Computed density, mean nearest-neighbour distance and formation energy of crystals that contain tellurium

For 12 crystals that contain tellurium, the table gives the density, mean nearest-neighbour distance and formation energy, as calculated with PET-OMat-S in UPET 0.3.1.

| crystal | structure | density (g/cm³) | mean nearest-neighbour distance (Å) | formation energy (eV/atom) |
|---|---|---|---|---|
| ScAlCdTe2S2 | C2 | 3.90 | 2.46 | −0.888 |
| Cd5TeS4 | I-4m2 | 4.85 | 2.61 | −0.590 |
| Zn3CdTe3S | Pm | 5.25 | 2.57 | −0.514 |
| Cd6Te5Se | Cm | 5.47 | 2.81 | −0.481 |
| Ga4TeSeS2 | Pm | 4.21 | 2.41 | −0.462 |
| Sn2Pb2TeSe3 | I4/mmm | 6.93 | 3.07 | −0.438 |
| Pb7Te6Se | C2/m | 7.85 | 3.22 | −0.431 |
| Cd5Te4Se | C2/m | 6.83 | 2.94 | −0.321 |
| MnCdTe2 | P3m1 | 5.14 | 2.77 | −0.284 |
| CdHgTeS | P3m1 | 6.22 | 2.65 | −0.283 |
| SnBiSbTe4 | P2 | 6.28 | 2.96 | −0.128 |
| In2GeTe4 | I-4m2 | 6.10 | 2.90 | −0.125 |

The mean nearest-neighbour distance tends to be larger where the density is higher. CdHgTeS and Cd6Te5Se go against this. CdHgTeS has the higher density (6.22 g/cm³ against 5.47 g/cm³), yet its mean nearest-neighbour distance is smaller: 2.65 Å against 2.81 Å. Average density of the 5 crystals that contain sulfur: 4.89 g/cm³. Of the others: 6.37 g/cm³.